In a series of SIESTA 5.4.2 calculations with vdW-DF-cx, the electron affinity and surface energy were determined for 7 films with (010) faces, and the table summarizes the outcome.

```json
[
  {"crystal": "CdSb(010)", "crystal structure": "Pbca", "film": "12.4 Å", "electron affinity (eV)": 4.06, "surface energy (J/m²)": 0.5},
  {"crystal": "ZrO2(010)", "crystal structure": "P2_1/c", "film": "10.5 Å", "electron affinity (eV)": 1.23, "surface energy (J/m²)": 2.7},
  {"crystal": "SiGeO4(010)", "crystal structure": "Cmmm", "film": "6.2 Å", "electron affinity (eV)": 5.94, "surface energy (J/m²)": 1.2},
  {"crystal": "Ta2O5(010)", "crystal structure": "Cmmm", "film": "13.0 Å", "electron affinity (eV)": 4.65, "surface energy (J/m²)": 0.9},
  {"crystal": "TiSiO4(010)", "crystal structure": "Cmmm", "film": "6.3 Å", "electron affinity (eV)": 6.33, "surface energy (J/m²)": 1.2},
  {"crystal": "ZnWO4(010)", "crystal structure": "P2/c", "film": "5.8 Å", "electron affinity (eV)": 3.95, "surface energy (J/m²)": 0.6},
  {"crystal": "CaZnF4(010)", "crystal structure": "Cmmm", "film": "14.1 Å", "electron affinity (eV)": 3.33, "surface energy (J/m²)": 0.6}
]
```

In the present set, the electron affinity varies without any clear dependence on the surface energy. The surface energy spans a range from 0.5 J/m² for CdSb(010) up to 2.7 J/m² for ZrO2(010).